The numbers in this table are calculated, not measured: band gap and volume per atom for 11 crystals that contain sulfur, from PBEsol runs in Quantum ESPRESSO 7.5. The mean atomic mass is not a calculated result. It follows directly from the formula.

```
crystal,structure,mean atomic mass (u),band gap (eV),volume per atom (Å³)
BaHfS3,cubic perovskite,82,0.60,24.321
Ge3TeSeS,I4mm,76,0.22,22.612
La2S2O,Pnma,72,1.98,22.292
ZnIn4CdS8,F-43m,64,1.15,21.966
GeSnSeS3,Ima2,61,0.00,22.038
La2ScAlS6,P4/mmm,54,0.91,21.025
Cu2GeS3,Cc,49,0.15,17.841
LiSnS3,P4mm,44,0.00,23.663
Li2CuAgS2,P-6m2,42,0.19,15.531
MgZnS2,P3m1,38,2.39,20.815
GaBSO2,Ima2,29,1.56,13.341
```

Mean atomic mass and volume per atom tend to go up together here: where the mean atomic mass is higher, the volume per atom is mostly larger as well. ZnIn4CdS8 and LiSnS3 don't fit this. The mean atomic mass of ZnIn4CdS8 is higher (64 u vs. 44 u), but its volume per atom of 21.966 Å³ is smaller than the 23.663 Å³ of LiSnS3. BaHfS3 comes out with the largest volume per atom, 24.321 Å³. The smallest volume per atom belongs to GaBSO2, at 13.341 Å³.

With PBEsol, calculated band gaps usually come out smaller than the measured values.